Below you'll find the minimum optical phonon frequencies of 8 crystals of space group P-3m1. Everything was calculated in SIESTA at the WC level. The mean atomic mass is fixed by the formula alone and isn't an output of the calculations.

```
crystal,min. optical phonon at Γ (cm⁻¹),mean atomic mass (u)
La2O3,110,65.2
AlAuSn2,79,115.3
CaCd2As2,66,82.9
CaMg2Bi2,60,101.3
K2PtC2,54,59.5
AuSn2Bi,50,160.8
Rb2PtC2,41,78.0
Cs2PtC2,30,97.0
```

Sorting by mean atomic mass doesn't put minimum optical phonon frequency in any recognisable order here. Of all the crystals listed, La2O3 comes out with the highest minimum optical phonon frequency, 110 cm⁻¹, while Cs2PtC2 has the lowest, 30 cm⁻¹. The 3 crystals that contain carbon have a mean minimum optical phonon frequency of 42 cm⁻¹, the rest 73 cm⁻¹. In the series K2PtC2 54 cm⁻¹, Rb2PtC2 41 cm⁻¹, Cs2PtC2 30 cm⁻¹, one element moves down its group, and minimum optical phonon frequency decreases every time.